The following table gives transverse speed of sound and elastic constant C11 for 17 crystals that contain bromine. These are calculated values, obtained with UPET 0.3.1 at the PET-OMat-S level. Mean atomic mass is included for reference. It is set by the formula and is not a calculated quantity.

| crystal | structure | transverse speed of sound (km/s) | mean atomic mass (u) | C11 (GPa) |
|---|---|---|---|---|
| Li5BrCl4 | R-3m | 2.820 | 25.6 | 58.6 |
| Li3BrCl2 | I4/mmm | 2.649 | 28.6 | 55.9 |
| Li6VBr2Cl6 | Fm-3m | 2.352 | 31.0 | 39.8 |
| Ca2PBr | R-3m | 2.679 | 47.8 | 71.9 |
| CuBr | zinc blende | 1.556 | 71.7 | 53.9 |
| Cs2MoBr3Cl3 | R3m | 1.047 | 78.6 | 15.0 |
| RbGeBr3 | cubic perovskite | 1.689 | 79.6 | 48.9 |
| NiAgAsBr | R3m | 1.396 | 80.3 | 67.2 |
| Sr3AsBr3 | Pm-3m | 2.244 | 82.5 | 70.0 |
| K2ReBr6 | Fm-3m | 1.067 | 82.6 | 15.9 |
| K2CuPbBr6 | Fm-3m | 1.173 | 82.8 | 34.5 |
| RbCdBr3 | cubic perovskite | 1.563 | 87.5 | 44.3 |
| Rb2WBr6 | Fm-3m | 0.994 | 92.7 | 12.6 |
| CsCdBr3 | cubic perovskite | 1.592 | 97.0 | 44.4 |
| WSBr | F-43m | 1.915 | 98.6 | 75.1 |
| KPb2Br5 | I4/mcm | 1.185 | 106.6 | 28.1 |
| CsPbBr3 | cubic perovskite | 1.337 | 116.0 | 42.4 |

- Of the crystals listed, Li5BrCl4 has the highest transverse speed of sound (2.820 km/s) and Rb2WBr6 the lowest (0.994 km/s).
- Crystals whose transverse speed of sound is higher mostly show a higher elastic constant C11 as well.
- This does not hold for every pair. Li6VBr2Cl6 has the higher transverse speed of sound (2.352 km/s against 1.396 km/s for NiAgAsBr), yet its elastic constant C11 is lower: 39.8 GPa against 67.2 GPa.
- For the 3 entries that contain lithium, the mean transverse speed of sound is 2.607 km/s. The remaining entries have a mean of 1.531 km/s.